**Minimum direct gap and energy above the bulk of sheets that contain selenium**

For 14 sheets that contain selenium, the minimum direct gap and energy above the bulk below were calculated with PBE+D3(BJ) in VASP.

```
crystal             form  minimum direct gap (eV)  energy above the bulk (J/m²)
ScAsTeSe2   single layer                      1.3                         0.629
WMo2Se6         2 layers                      1.4                         0.574
Nb2W3Se5S5  single layer                      0.2                         0.567
Mo3Se5S     single layer                      1.6                         0.542
Sb2SeSI2    single layer                      1.8                         0.538
HfPtSe3S        4 layers                      0.9                         0.512
HfPt3Se8    single layer                      0.8                         0.490
ScSb3Te5Se  single layer                      0.9                         0.458
Hf3TeSe5        2 layers                      1.1                         0.442
Bi2Se3          3 layers                      0.4                         0.407
Bi3AsSe6    single layer                      1.2                         0.393
Bi4SeS5         3 layers                      0.4                         0.372
Ta2Se5      single layer                      0.8                         0.292
SrSbSe3     single layer                      1.6                         0.256
```

Energy above the bulk and minimum direct gap show no clear relation in this table. WMo2Se6 and Nb2W3Se5S5 have nearly the same energy above the bulk (0.574 J/m² and 0.567 J/m²) but clearly different minimum direct gap: 1.4 eV against 0.2 eV. The minimum direct gap ranges from 0.2 eV for Nb2W3Se5S5 to 1.8 eV for Sb2SeSI2. Averaged over the 3 crystals that contain antimony, the minimum direct gap is 1.4 eV. The remaining crystals average 0.9 eV.